Crystals that contain oxygen compared by minimum direct gap and volume per atom

Unnamed-code calculations at the r2SCAN level gave the minimum direct gap and volume per atom of the 13 crystals that contain oxygen listed here.

| crystal | minimum direct gap (eV) | volume per atom (Å³) |
|---|---|---|
| Li2NbSbO6 (R3) | 3.78 | 10.395 |
| ScAlSi2O7 (C2) | 5.26 | 10.429 |
| SiGeSnPbO8 (Imm2) | 1.21 | 10.685 |
| Hf3SnO8 (P4/mmm) | 2.39 | 10.814 |
| LiTaO3 (R-3) | 5.03 | 11.172 |
| ScAlIn2O6 (R3) | 3.68 | 11.320 |
| Ca2ZnWO6 (I4/m) | 3.46 | 11.710 |
| LuTaO4 (Pc) | 4.19 | 12.109 |
| Sc2O3 (R-3) | 4.69 | 12.298 |
| Zn3CdO4 (P3m1) | 0.59 | 12.811 |
| LuMg2TaO6 (P4/mmm) | 0.47 | 13.421 |
| Si2GeO6 (C222) | 5.48 | 14.482 |
| Ba2VSbO6 (Amm2) | 3.23 | 23.784 |

The largest volume per atom belongs to Ba2VSbO6, the smallest to Li2NbSbO6. Knowing the volume per atom of a crystal in this table says little about its minimum direct gap.